Band gaps of crystals that contain selenium

The table lists band gaps for 12 crystals that contain selenium, calculated with PBEsol in GPAW. The underlying structures come from a prior relaxation with PBE+D3(BJ). Mean atomic masses are taken from the formulas, not from the calculations. The band gaps here come from PBEsol, which usually gives smaller values than measurement.

| crystal | mean atomic mass (u) | band gap (eV) |
|---|---|---|
| Sb4TeSeS2I4 (Pm) | 105.4 | 1.0 |
| W2TeSe3 (Pmn2_1) | 122.0 | 0.8 |
| W4Se7S (Cm) | 110.0 | 0.8 |
| W3MoTe2Se6 (Pmm2) | 114.7 | 0.7 |
| MoTeSe (P-6m2) | 100.8 | 0.6 |
| W3MoSe4S4 (P-6m2) | 91.0 | 0.5 |
| Sn3Se5S (P3m1) | 87.0 | 0.4 |
| ZrSeS (P3m1) | 67.4 | 0.3 |
| VMoSe3S (P3m1) | 69.3 | 0.0 |
| TiSnSe2S2 (C2/m) | 64.8 | 0.0 |
| Nb2TeSe2S (P3m1) | 83.9 | 0.0 |
| TiSn3Se6S2 (P-3m1) | 78.5 | 0.0 |

Averaged over the 4 crystals that contain tungsten, the band gap is 0.7 eV. For the rest it is 0.3 eV. The band gap and the mean atomic mass largely follow each other: a larger band gap usually comes with a higher mean atomic mass. One exception is ZrSeS compared with Nb2TeSe2S: its band gap is larger (0.3 eV against 0.0 eV), but its mean atomic mass is lower (67.4 u against 83.9 u).